# Fermi velocity and volume per atom of crystals that contain oxygen

For 8 crystals that contain oxygen, the table gives Fermi velocity and volume per atom. The values come from PBE+U calculations that I run in VASP 6.6.1.

| crystal | structure | mean Fermi velocity (×10⁵ m/s) | volume per atom (Å³) |
|---|---|---|---|
| CoO | rock salt | 0.84 | 9.574 |
| FeO | rock salt | 3.20 | 9.992 |
| MnCoO2 | R-3m | 0.47 | 10.461 |
| CuO | P4_2/mmc | 3.44 | 10.924 |
| GaCuO2 | P3m1 | 1.73 | 12.431 |
| CaCuSO | Pmmm | 5.53 | 16.624 |
| CaCuSeO | Pmmm | 4.70 | 18.823 |
| CaCuTeO | Pmmm | 3.79 | 23.009 |

Of all the crystals here, CaCuSO comes out with the highest Fermi velocity (5.53 ×10⁵ m/s), while MnCoO2 has the lowest (0.47 ×10⁵ m/s). On the whole, the volume per atom rises with the Fermi velocity: where the Fermi velocity is higher, the volume per atom tends to be larger too.

Against this tendency, CaCuSO has a higher Fermi velocity than CaCuTeO (5.53 ×10⁵ m/s against 3.79 ×10⁵ m/s) and yet a smaller volume per atom (16.624 Å³ against 23.009 Å³). The crystals that contain calcium (3 of them) have a mean Fermi velocity of 4.67 ×10⁵ m/s, the others one of 1.94 ×10⁵ m/s.